The table covers 7 films that contain gold. Its columns give the work function, density of states near the Fermi level and mean nearest-neighbour distance, computed with PBEsol in GPAW.

| crystal | crystal structure | film | work function (eV) | DOS within 0.2 eV of the Fermi level (states/eV per atom) | mean nearest-neighbour distance (Å) |
|---|---|---|---|---|---|
| ScAu2(100) | I4/mmm | 5.3 Å | 4.04 | 0.75 | 2.7925 |
| AgAu(010) | Pmmn | 6.1 Å | 4.75 | 0.36 | 2.8431 |
| InAu(110) | – | 8 Å, Au at the surface | 4.48 | 0.29 | 2.9218 |
| AuSn2(001) | I4/mmm | 6.5 Å | 4.47 | 0.51 | 2.9615 |
| Y2AuIrPb2(110) | – | 10 Å, Ir at the surface | 3.53 | 0.57 | 2.7614 |
| Ca3Ag2Au(001) | – | 14 Å, Au at the surface | 3.09 | 0.60 | 2.9359 |
| InCuAuSn(10-10) | – | 7 Å, In at the surface | 3.98 | 0.42 | 2.6265 |

AgAu(010) has the largest work function in the table, at 4.75 eV. Ca3Ag2Au(001) has the smallest work function, at 3.09 eV. On the whole, a crystal with a higher density of states near the Fermi level has a smaller work function. This is a tendency, not a law. Compare ScAu2(100) and Y2AuIrPb2(110). ScAu2(100) has the higher density of states near the Fermi level, 0.75 states/eV per atom against 0.57 states/eV per atom. But its work function, 4.04 eV, is larger than the 3.53 eV of Y2AuIrPb2(110).